Computed mean nearest-neighbour distance and formation energy for crystals of three elements

We calculated the mean nearest-neighbour distance and formation energy of 10 crystals of three elements with MACE-MPA-0, using MACE, and list them in the following table. Mean atomic masses follow directly from the formulas and are not calculation results.

```
crystal,structure,mean nearest-neighbour distance (Å),formation energy (eV/atom),mean atomic mass (u)
Si3GeO8,Cmmm,1.791,-2.5206,23.7
SrSnO2,R3m,2.232,-2.0087,59.6
Hf2CN4,P-3m1,1.716,-1.1778,60.7
Cd2HgS3,P6_3mc,2.578,-0.4742,86.9
Al3CoAu,P3m1,2.470,-0.4478,67.4
Ni4SiGe,R-3m,2.310,-0.2879,55.9
B3AsP2,Cm,1.993,-0.2701,28.2
VFe3N,Pm-3m,2.025,-0.1646,46.5
VCoCu,I4mm,2.438,-0.0087,57.8
Hg2PBr,R-3m,2.840,0.0089,128.0
```

In most cases, the larger the mean nearest-neighbour distance, the higher the mean atomic mass. Compared with Hf2CN4, Ni4SiGe has a larger mean nearest-neighbour distance (2.310 Å versus 1.716 Å) and yet a lower mean atomic mass (55.9 u versus 60.7 u). Hg2PBr has the largest mean nearest-neighbour distance (2.840 Å) and Hf2CN4 the smallest mean nearest-neighbour distance (1.716 Å).